This table holds calculated values of work function and density of states near the Fermi level for 8 films with (100) faces. The calculations used r2SCAN and were run in GPAW 26.7.0. All crystals entered the calculations in structures previously relaxed with PBEsol.

| crystal | crystal structure | film | work function (eV) | DOS within 0.2 eV of the Fermi level (states/eV per atom) |
|---|---|---|---|---|
| HfSi(100) | Pnma | 6.8 Å | 2.8 | 0.4 |
| V3B4(100) | Immm | 7.4 Å | 4.6 | 0.4 |
| WP(100) | I4_1md | 8.0 Å | 5.0 | 0.4 |
| RuWO4(100) | Cmmm | 13.5 Å | 5.8 | 0.5 |
| ZrHfN2(100) | Pmmn | 6.3 Å | 4.0 | 0.5 |
| Ta2Se(100) | P4/nmm | 5.0 Å | 3.8 | 0.5 |
| MoAs2(100) | C2/m | 4.0 Å | 4.5 | 0.6 |
| Ta3WMo(100) | – | 7 Å, Mo at the surface | 4.1 | 0.9 |

In these data, the density of states near the Fermi level does not follow the work function in any clear way.